### Computed values: volume per atom and density of crystals that contain arsenic

This table holds calculated volume per atom and density for 9 crystals that contain arsenic. The method was PET-MAD-S 1.6+D3(BJ), run in UPET. The column of mean atomic mass is not output of the calculations. It is taken from the formula.

| crystal | structure | volume per atom (Å³) | mean atomic mass (u) | density (g/cm³) |
|---|---|---|---|---|
| Al5GaSb3As3 | Pm | 25.6 | 66.22 | 4.29 |
| AlGaIn2As4 | Pmm2 | 25.1 | 78.25 | 5.17 |
| AlGaInAs3 | Pmm2 | 24.2 | 72.72 | 4.98 |
| Zn2GeSnAs4 | I-4 | 23.5 | 77.72 | 5.49 |
| Al4SbAs2P | Pm | 23.4 | 51.31 | 3.63 |
| AlAsS4 | I-4 | 23.4 | 38.36 | 2.72 |
| Al2GaBSb2As2 | Cm | 22.8 | 65.98 | 4.81 |
| Zn2AsBr | P2 | 22.7 | 71.40 | 5.22 |
| Al3GaAsP3 | Cm | 20.7 | 39.81 | 3.19 |

Where the mean atomic mass is higher, the density is mostly higher too. Al5GaSb3As3 and Al2GaBSb2As2 break the tendency. With 66.22 u, the mean atomic mass of Al5GaSb3As3 is higher than the 65.98 u of Al2GaBSb2As2. Its density, 4.29 g/cm³, is lower than the 4.81 g/cm³ of Al2GaBSb2As2. The heavier atoms belong to Al5GaSb3As3. So does the lower density. More room per atom explains this: 25.6 Å³ for Al5GaSb3As3, 22.8 Å³ for Al2GaBSb2As2. Density equals mean atomic mass over volume per atom.